Listed here are 14 crystals that contain indium together with their volume per atom and elastic constant C12, each calculated with PBE in SIESTA.

```
crystal	structure	volume per atom (Å³)	C12 (GPa)
ScZnInO4	R3m	13.17	144
YInN2	R-3m	14.01	95
InCuO2	P6_3/mmc	14.49	66
ScInN2	P-4m2	15.50	65
NaIn5S8	F-43m	24.74	49
AlInP2	R3m	23.86	43
InP	wurtzite	26.78	43
InCd3	Cu3Au type	23.63	31
La3InC	Pm-3m	29.22	30
Li2LaIn	Heusler	23.01	24
Li3In	Fm-3m	18.48	20
Cs4InTl3I8	P-3m1	51.74	10
Cs2ScInBr6	Fm-3m	38.36	9
Cs2InSbBr6	Fm-3m	40.06	6
```

The highest elastic constant C12 in the table belongs to ScZnInO4, at 144 GPa. The lowest belongs to Cs2InSbBr6, at 6 GPa. Crystals with a larger volume per atom tend to have a lower elastic constant C12. Comparing InP with Li3In gives a counterexample. The volume per atom is larger for InP (26.78 Å³ against 18.48 Å³), while the elastic constant C12 is higher (43 GPa against 20 GPa). The same departure is seen for NaIn5S8 relative to Li2LaIn. Although NaIn5S8 has the larger volume per atom (24.74 Å³ against 23.01 Å³ for Li2LaIn), its elastic constant C12, 49 GPa, is higher than that of Li2LaIn, which is 24 GPa. Taking the 3 crystals that contain caesium as a group gives a mean elastic constant C12 of 8 GPa, compared with 55 GPa for the rest of the table.